### Calculated elastic constant C44, Debye temperature, elastic constant C11 and elastic constant C12 of crystals that contain silicon

Using MACE 0.3.16 with MACE-MPA-0, elastic constant C44, Debye temperature, elastic constant C11 and elastic constant C12 were computed for 11 crystals that contain silicon, and these values make up the table below.

| crystal | structure | C44 (GPa) | elastic Debye temperature (K) | C11 (GPa) | C12 (GPa) |
|---|---|---|---|---|---|
| MgSiAs2 | I-42d | 37.7 | 311.1 | 104.9 | 63 |
| ZrCoNiSi2 | I-4m2 | 108.9 | 530.4 | 281.5 | 86 |
| Si7SnC8 | F-43m | 189.4 | 882.8 | 312.2 | 143 |
| Ir3Si | Cu3Au type | 147.7 | 367.3 | 473.5 | 275 |
| HfSiC2 | P6_3mc | 10.6 | 273.8 | 196.2 | 129 |
| Co3Ru2Si10 | R-3m | 49.7 | 349.2 | 225.1 | 144 |
| ZnSiCS | P3m1 | 38.2 | 481.3 | 168.4 | 65 |
| Ni4SiGe3 | I4mm | 56.9 | 336.0 | 217.7 | 72 |
| Ta2VSiC2 | I4mm | 66.8 | 445.0 | 390.0 | 193 |
| SiSn | R-3m | 18.7 | 222.1 | 66.0 | 37 |
| ZnSiO3 | R-3c | 24.6 | 442.1 | 212.5 | 115 |

At the top of the range stands Si7SnC8, with a Debye temperature of 882.8 K. At the bottom stands SiSn, with 222.1 K. If the rows are compared pairwise, the one with the higher Debye temperature usually also has the higher elastic constant C44. Against the tendency, ZnSiCS combines a higher Debye temperature than Ir3Si (481.3 K against 367.3 K) with an elastic constant C44 that is lower (38.2 GPa against 147.7 GPa). Splitting the table helps. For the 4 crystals that contain carbon, the mean Debye temperature is 520.7 K, and for the remaining ones it is 365.5 K.